Results for iridium vacancies: defect formation energy, outward shift of the neighbours and maximum shift of a host atom

The table lists the defect formation energy, outward shift of the neighbours and maximum shift of a host atom of 8 iridium vacancies, calculated with MACE-MPA-0 in MACE.

| crystal | crystal structure | defect | defect formation energy (eV) | mean outward shift of neighbours (Å) | max. shift of a host atom (Å) |
|---|---|---|---|---|---|
| K4IrO4 | I4/m | Ir vacancy, cell of 35 atoms | 5.3 | 0.780 | 0.786 |
| BaIr2O6 | P-31m | Ir vacancy, cell of 26 atoms | 3.5 | 0.359 | 0.410 |
| TiIr3O8 | P2/m | Ir vacancy (site 1 of 2), cell of 23 atoms | 2.3 | 0.147 | 0.215 |
| Ir3RuO8 | Cmmm | Ir vacancy (site 2 of 2), cell of 23 atoms | 2.5 | 0.129 | 0.175 |
| PaIr3 | P4/mmm | Ir vacancy (site 1 of 2), +2.4% biaxial strain in the (001) plane, cell of 31 atoms | 2.0 | -0.024 | 0.086 |
| IrTe2 | Pa-3 | Ir vacancy, cell of 23 atoms | -0.7 | -0.033 | 0.107 |
| VIr | P4/mmm | Ir vacancy, +0.75% biaxial strain in the (001) plane, cell of 31 atoms | 3.1 | -0.054 | 0.089 |
| AlIr | CsCl type | Ir vacancy, cell of 31 atoms | 1.6 | -0.092 | 0.092 |

Ranking the crystals by outward shift of the neighbours and by defect formation energy gives broadly similar orders, with a larger outward shift of the neighbours usually meaning a higher defect formation energy. Counter to this tendency, the defect formation energy of the Ir vacancy in TiIr3O8 (2.3 eV) is lower than that of the Ir vacancy in VIr (3.1 eV), even though the outward shift of the neighbours of the Ir vacancy in TiIr3O8 is larger (0.147 Å vs -0.054 Å).